**Calculated elastic constant C44 and Young's modulus for crystals that contain palladium**

The values in the following table, the elastic constant C44 and Young's modulus of 20 crystals that contain palladium, were obtained from PET-OMAD-S calculations in UPET. Only the mean atomic mass is not a calculated result. It is obtained from the formula.

| crystal | structure | mean atomic mass (u) | C44 (GPa) | Young's modulus (GPa) |
|---|---|---|---|---|
| AuPd2Te6 | P-31m | 130.60 | 42.41 | 78.96 |
| Pd2BiAs | P-6m2 | 124.19 | 20.23 | 33.78 |
| PdTe2 | CdI2 type | 120.54 | 30.62 | 74.77 |
| BaPd2 | cubic Laves | 116.72 | 36.50 | 77.93 |
| PdPtSi | P-62m | 109.86 | 81.03 | 154.06 |
| Pd2Pt2SiGe3 | I4mm | 106.12 | 54.76 | 115.78 |
| ZrPd3 | Cu3Au type | 102.62 | 99.44 | 219.74 |
| LiPd7 | Fm-3m | 93.99 | 79.62 | 139.47 |
| ZrPd12Si3Ge2 | P-6 | 88.77 | 73.75 | 87.10 |
| HfPdRuSi2 | I-4m2 | 88.43 | 92.54 | 237.69 |
| Cs2PdC2 | P-3m1 | 79.25 | 3.03 | 31.00 |
| VPd | P4/mmm | 78.68 | 137.30 | 296.53 |
| MgCuPdSn | F-43m | 78.25 | 60.75 | 74.72 |
| SrPd2Si2 | I4/mmm | 71.33 | 59.02 | 115.80 |
| PdAsS | P2_13 | 71.13 | 37.35 | 111.25 |
| CaPd2Si2 | I4/mmm | 61.82 | 54.66 | 111.58 |
| LiPd | WC type | 56.68 | 24.53 | 106.46 |
| Al2Pd | antifluorite | 53.46 | 50.92 | 119.28 |
| Li4Ga2CdPd | R3m | 48.25 | 23.37 | 69.76 |
| NaLiPdH4 | I-4m2 | 20.05 | 6.72 | 29.36 |

On the whole, the elastic constant C44 is higher where the Young's modulus is higher, although the rule is not strict. One exception is PdAsS, which has a higher Young's modulus than MgCuPdSn (111.25 GPa against 74.72 GPa) but a lower elastic constant C44 (37.35 GPa against 60.75 GPa).

The same departure appears when Al2Pd is set against ZrPd12Si3Ge2, since Al2Pd has the higher Young's modulus of the two (119.28 GPa versus 87.10 GPa) while its elastic constant C44 is lower, at 50.92 GPa as opposed to 73.75 GPa. The highest Young's modulus belongs to VPd (296.53 GPa) and the lowest to NaLiPdH4 (29.36 GPa).